Gallium-doped crystals compared by substitution energy, distance to the site's neighbours and density of states near the Fermi level

Each row is one of 18 gallium-doped crystals. The columns give substitution energy, distance to the site's neighbours and density of states near the Fermi level. Every value was calculated with PBEsol, using the unnamed code.

| crystal | crystal structure | defect | substitution energy (eV) | mean distance to neighbours (Å) | DOS within 0.4 eV of the Fermi level (states/eV per atom) |
|---|---|---|---|---|---|
| SrCuO2 | P4/mmm | Ga-doped, cell of 32 atoms | -1.9 | 1.922 | 0.16 |
| CoO | R-3m | Ga-doped, cell of 28 atoms | -1.6 | 1.990 | 0.81 |
| CePd2Si2 | I4/mmm | Ga-doped, −1.6% biaxial strain in the (001) plane, cell of 25 atoms | 0.7 | 2.489 | 1.61 |
| Ni2Ge | P6_3/mmc | Ga-doped, cell of 36 atoms | -0.2 | 2.518 | 0.57 |
| Lu2Zn17 | R-3m | Ga-doped, cell of 38 atoms | 0.2 | 2.601 | 0.22 |
| CaRu4Sn6 | I-42m | Ga-doped, cell of 33 atoms | 0.6 | 2.615 | 0.76 |
| NiPt3Si3Ge | Pm | Ga-doped, cell of 32 atoms | -0.2 | 2.630 | 0.26 |
| AlPd | CsCl type | Ga-doped, cell of 32 atoms | 0.6 | 2.648 | 0.34 |
| Co3Ru2Si5 | P4/mmm | Ga-doped, cell of 40 atoms | 3.0 | 2.656 | 0.47 |
| NbAlRu2 | Heusler | Ga-doped, cell of 32 atoms | 0.5 | 2.663 | 0.12 |
| Pt2Si3 | P6_3/mmc | Ga-doped, cell of 40 atoms | -0.5 | 2.672 | 0.29 |
| ScPd6Sb | P4/mmm | Ga-doped, cell of 32 atoms | -0.3 | 2.768 | 0.47 |
| TaGe2 | P6_222 | Ga-doped, cell of 27 atoms | -0.1 | 2.771 | 0.32 |
| In3Ni5AgAu7 | Amm2 | Ga-doped, cell of 32 atoms | 0.0 | 2.808 | 0.62 |
| Ti3In | P6_3/mmc | Ga-doped, cell of 24 atoms | -0.6 | 2.846 | 1.22 |
| Nb3In | Pm-3n | Ga-doped, cell of 32 atoms | -0.8 | 2.860 | 1.29 |
| Y5Si3 | P6_3/mcm | Ga-doped, cell of 32 atoms | 0.6 | 3.184 | 0.70 |
| TaSn2 | I4/mcm | Ga-doped, cell of 24 atoms | 0.3 | 3.336 | 0.53 |

In this set, the substitution energy does not follow the distance to the site's neighbours in any clear way. The substitution energy spans from -1.9 eV for Ga-doped SrCuO2 to 3.0 eV for Ga-doped Co3Ru2Si5. Ga-doped AlPd and Ga-doped Co3Ru2Si5 have nearly the same distance to the site's neighbours: 2.648 Å and 2.656 Å. Their substitution energies differ clearly: 0.6 eV and 3.0 eV.

Each defect is neutral. Its energy counts atoms as exchanged with the pure elements.